# Table of minimum direct gap and mean nearest-neighbour distance for crystals that contain phosphorus

The minimum direct gap and mean nearest-neighbour distance shown here for 10 crystals that contain phosphorus come from PBEsol+D3 calculations run in GPAW. The mean atomic mass is taken from the formula rather than from the calculations.

| crystal | structure | mean atomic mass (u) | minimum direct gap (eV) | mean nearest-neighbour distance (Å) |
|---|---|---|---|---|
| B2PN | P-4m2 | 17 | 0.26 | 1.7226 |
| AlB3P4 | Amm2 | 23 | 0.33 | 2.0153 |
| AlB2SbP2 | P3m1 | 39 | 0.63 | 2.1106 |
| In2BAsP2 | Imm2 | 63 | 0.67 | 2.1763 |
| CdSiP2 | I-42d | 51 | 1.19 | 2.3123 |
| Na3PS4 | I-43m | 29 | 2.04 | 2.3415 |
| GaAlP2 | Pmn2_1 | 40 | 1.45 | 2.3582 |
| Ga6AsP5 | P3m1 | 54 | 1.02 | 2.3721 |
| Li3P | P6_3/mmc | 13 | 2.02 | 2.4333 |
| KZnP | P6_3/mmc | 45 | 0.97 | 2.6837 |

There is a general tendency here: the minimum direct gap is mostly larger where the mean nearest-neighbour distance is larger. Compare KZnP with Na3PS4. Although the mean nearest-neighbour distance of KZnP is larger (2.6837 Å against 2.3415 Å), its minimum direct gap is smaller, at 0.97 eV against 2.04 eV. Na3PS4 comes out on top for minimum direct gap with 2.04 eV, while B2PN sits at the bottom with 0.26 eV. On average, the minimum direct gap is 0.47 eV for the 4 crystals that contain boron and 1.45 eV for the rest.